Calculated band gap on the k-point mesh, formation energy and net spin moment per atom of crystals that contain vanadium

Calculations with PBE+U, run in VASP, provide the band gap on the k-point mesh, formation energy and net spin moment per atom of the 16 crystals that contain vanadium below. Zero stands for any gap under 0.1 eV.

```
crystal	structure	gap on the k-point mesh (eV)	formation energy (eV/atom)	net moment per atom (μB)
VNiPb2O6	C2/m	0.00	-1.652	0.00
LuV4Cr3O12	C2/m	0.00	-2.501	0.15
LiV2O4	Imma	0.10	-2.496	0.43
Li3V3ZnO8	C2/m	0.16	-2.296	0.13
VZnFe4O8	Imm2	0.55	-1.792	0.07
Cs2VW5O18	Cmmm	0.61	-2.298	0.04
VSn2O4	P4_2/mbc	0.77	-2.012	0.14
ScV2SbO6	R3	0.79	-2.537	0.00
SrV4Ni3O12	P-1	1.06	-2.164	0.10
VAlPbO4	Cmce	1.79	-2.475	0.00
VBiO2F2	C2/c	2.07	-2.536	0.00
CsV2F7	C2/c	2.17	-3.232	0.40
RbV2FeO7	P2/c	2.21	-2.213	0.00
Cs2V4O9	P4_2/m	2.37	-2.478	0.27
Li2VF5	C2/c	2.46	-3.230	0.25
K3VO3F2	Fmm2	3.71	-2.627	0.00
```

No clear pattern connects the formation energies in this table with the net spin moments per atom. LiV2O4 and VBiO2F2 have nearly the same formation energy (−2.496 eV/atom and −2.536 eV/atom) but clearly different net spin moments per atom (0.43 μB and 0.00 μB).